Calculated density of states near the Fermi level, minimum optical phonon frequency, mean nearest-neighbour distance and Fermi velocity for crystals that contain gallium

For 6 crystals that contain gallium, the density of states near the Fermi level, minimum optical phonon frequency, mean nearest-neighbour distance and Fermi velocity given below were obtained from PBE+D3(BJ) calculations performed in VASP 6.6.1.

```
crystal	structure	DOS within 0.2 eV of the Fermi level (states/eV per atom)	min. optical phonon at Γ (cm⁻¹)	mean nearest-neighbour distance (Å)	mean Fermi velocity (×10⁵ m/s)
NaGaTeSe	R3m	0.84	-52.4	2.748	3.597
GaCuS2	P4/mmm	0.37	68.3	2.463	6.972
GaCuO2	P4mm	0.35	88.5	1.995	5.218
Ga2Cu	P4/mmm	0.27	70.3	2.512	10.679
GaAgSeS	Amm2	0.21	49.8	2.468	8.728
GaSbAs2	P3m1	0.17	18.4	2.538	5.615
```

For the majority of entries, a higher minimum optical phonon frequency is accompanied by a smaller mean nearest-neighbour distance. Ga2Cu and GaCuS2 run counter to this trend. The minimum optical phonon frequency is 70.3 cm⁻¹ for Ga2Cu and 68.3 cm⁻¹ for GaCuS2, whereas the mean nearest-neighbour distance is 2.512 Å and 2.463 Å, so that the mean nearest-neighbour distance of Ga2Cu is larger despite its higher minimum optical phonon frequency.

In the table, negative phonon frequencies denote imaginary frequencies. Where one occurs, the structure is not stable in the given form.